## Density, formation energy, lattice parameter a and density of states near the Fermi level across crystals of space group P-6m2

Listed are 15 crystals of space group P-6m2 with their density, formation energy, lattice parameter a and density of states near the Fermi level, as calculated with rVV10 in the unnamed plane-wave code.

| crystal | density (g/cm³) | formation energy (eV/atom) | a (Å) | DOS within 0.2 eV of the Fermi level (states/eV per atom) |
|---|---|---|---|---|
| HgPbSe2 | 6.4 | -0.098 | 4.3693 | 0.22 |
| InPbAsI2 | 5.1 | -0.407 | 4.4492 | 0.12 |
| PtMoS4 | 6.0 | -0.385 | 3.3213 | 0.51 |
| NbWSe4 | 7.4 | -0.617 | 3.4269 | 0.49 |
| ReMoSe4 | 7.8 | -0.303 | 3.3817 | 0.67 |
| MoSnSe4 | 6.1 | -0.225 | 3.5946 | 0.32 |
| TaNiTe2Se2 | 7.7 | -0.385 | 3.5985 | 0.58 |
| RePBr | 8.6 | 0.268 | 3.2481 | 0.89 |
| GePbSe2 | 5.3 | -0.185 | 3.9467 | 0.18 |
| TaWO4 | 9.8 | -2.195 | 2.9289 | 0.51 |
| ReAsBr | 9.3 | 0.345 | 3.1808 | 1.00 |
| ReWS4 | 7.4 | -0.618 | 3.2394 | 0.65 |
| MoAsBr | 6.6 | -0.030 | 3.2285 | 0.98 |
| ReBrN | 10.4 | 0.481 | 2.9873 | 0.64 |
| ReSeS | 8.3 | -0.182 | 3.3142 | 1.06 |

The highest density of states near the Fermi level is found for ReSeS and the lowest density of states near the Fermi level for InPbAsI2, at 1.06 states/eV per atom and 0.12 states/eV per atom. Where the lattice parameter a is larger, the density of states near the Fermi level is mostly lower.

The trend does not hold for ReSeS and TaWO4. With 3.3142 Å against 2.9289 Å, the lattice parameter a of ReSeS is larger, while its density of states near the Fermi level, 1.06 states/eV per atom against 0.51 states/eV per atom, is higher. Similar lattice parameter a does not mean similar density of states near the Fermi level: PtMoS4 and ReSeS have 3.3213 Å and 3.3142 Å, but 0.51 states/eV per atom and 1.06 states/eV per atom.